# Fermi velocity, lattice parameter a and density of states near the Fermi level of crystals with the rock-salt structure from calculation

We calculated the Fermi velocity, lattice parameter a and density of states near the Fermi level of 10 crystals with the rock-salt structure with LDA in SIESTA. The results are collected in the table.

| crystal | mean Fermi velocity (×10⁵ m/s) | a (Å) | DOS within 0.2 eV of the Fermi level (states/eV per atom) |
|---|---|---|---|
| HfO | 7.7 | 4.4781 | 0.5 |
| PtSi | 9.4 | 4.9779 | 0.4 |
| SnC | 7.0 | 4.7499 | 0.4 |
| GaS | 9.3 | 5.1740 | 0.4 |
| InTe | 10.4 | 6.1280 | 0.4 |
| ZrC | 5.6 | 4.6475 | 0.2 |
| NbGe | 4.9 | 5.1836 | 0.7 |
| InS | 8.1 | 5.5498 | 0.5 |
| MgSn | 9.9 | 5.8794 | 0.6 |
| SiSn | 13.2 | 5.5810 | 0.5 |

The lattice parameter a ranges from 4.4781 Å for HfO to 6.1280 Å for InTe. The lattice parameter a and the Fermi velocity tend to rise together: a larger lattice parameter a usually comes with a higher Fermi velocity. NbGe and HfO run against this tendency. The lattice parameter a is 5.1836 Å for NbGe and 4.4781 Å for HfO, but the Fermi velocity of NbGe, 4.9 ×10⁵ m/s, is lower than that of HfO, 7.7 ×10⁵ m/s. The comparison of InS with PtSi likewise departs from the trend: with a larger lattice parameter a of 5.5498 Å against 4.9779 Å, InS still has a lower Fermi velocity, 8.1 ×10⁵ m/s compared with 9.4 ×10⁵ m/s. For GaS and NbGe, the lattice parameter a is 5.1740 Å and 5.1836 Å, nearly the same, whereas the Fermi velocity is 9.3 ×10⁵ m/s and 4.9 ×10⁵ m/s.